Calculations with PBEsol in VASP 6.6.1 supply the minimum direct gaps of the 7 crystals of space group I-42d shown below. Structural relaxation preceded these calculations and was carried out with PBE. The mean atomic mass is not a result of the calculations. It follows directly from the chemical formula.

| crystal | minimum direct gap (eV) | mean atomic mass (u) |
|---|---|---|
| AuBS2 | 1.451 | 68.0 |
| AlCuS2 | 1.558 | 38.7 |
| ZnBeO2 | 2.571 | 26.6 |
| InAgS2 | 0.230 | 71.7 |
| AlAgSe2 | 0.998 | 73.2 |
| CuBS2 | 1.673 | 34.6 |
| AgBS2 | 2.137 | 45.7 |

Taken as a whole, the table shows a lower mean atomic mass for crystals whose minimum direct gap is larger. The tendency does not hold for AlAgSe2 and InAgS2. With a minimum direct gap of 0.998 eV, AlAgSe2 lies above InAgS2 at 0.230 eV, yet the mean atomic mass of AlAgSe2 is higher, with 73.2 u against 71.7 u.